**Crystals of space group P4/mmm: calculated Fermi velocities**

Using FLEUR with PBEsol+SOC, the Fermi velocities were calculated for 6 crystals of space group P4/mmm, and the table below presents them side by side. Before these calculations, the crystal structures had been relaxed with a different method, namely PBEsol. The mean atomic mass given in the table is not a result of the calculations but follows directly from the chemical formula.

| crystal | mean atomic mass (u) | mean Fermi velocity (×10⁵ m/s) |
|---|---|---|
| Zr2CN | 52 | 8.0 |
| TaMoN2 | 76 | 5.9 |
| TiTaAl2 | 71 | 4.0 |
| HfTaNi2 | 119 | 3.4 |
| HfNbNi2 | 97 | 3.1 |
| HfVNi2 | 87 | 2.5 |

The two ends of the table in Fermi velocity are Zr2CN, with 8.0 ×10⁵ m/s, and HfVNi2, with 2.5 ×10⁵ m/s, the former having the highest Fermi velocity and the latter the lowest Fermi velocity. As a tendency, the crystals whose Fermi velocity is higher show a lower mean atomic mass, even if a few do not fit.

HfTaNi2 and HfVNi2 run against this tendency. HfTaNi2 has the higher Fermi velocity (3.4 ×10⁵ m/s against 2.5 ×10⁵ m/s), while its mean atomic mass of 119 u is higher than the 87 u of HfVNi2. Among the crystals in the table, 3 contain nickel. Their mean Fermi velocity is 3.0 ×10⁵ m/s, whereas the mean for the others is 6.0 ×10⁵ m/s.